### Density of states near the Fermi level, change in volume per atom and distance to the site's neighbours for point defects in crystals that contain tantalum

For 7 point defects in crystals that contain tantalum, the density of states near the Fermi level, change in volume per atom and distance to the site's neighbours were calculated in VASP at the r2SCAN level and are listed in the table.

```
crystal	crystal structure	defect	DOS within 0.4 eV of the Fermi level (states/eV per atom)	change in volume (%)	mean distance to neighbours (Å)
Hf2Ta3C5	R-3m	20% O	0.34	-0.074	2.35
ZrTa5C6	P-3m1	20% Sc	0.25	1.785	2.33
Ta2Nb2CN3	Cm	25% Bi	0.34	6.037	2.43
TiTaCN	R3m	O-doped, cell of 28 atoms	0.36	0.082	2.31
TaNbVN3	P3m1	Sb-doped, cell of 24 atoms	0.08	1.589	2.35
Ta2N	P-31m	11.1% O	0.39	0.168	2.17
Ta6SiGe	Pm-3	In-doped, cell of 32 atoms	0.84	1.679	2.98
```

In-doped Ta6SiGe has the highest density of states near the Fermi level, at 0.84 states/eV per atom. Sb-doped TaNbVN3 has the lowest, at 0.08 states/eV per atom. The density of states near the Fermi level varies without a clear pattern when the crystals are ordered by change in volume per atom.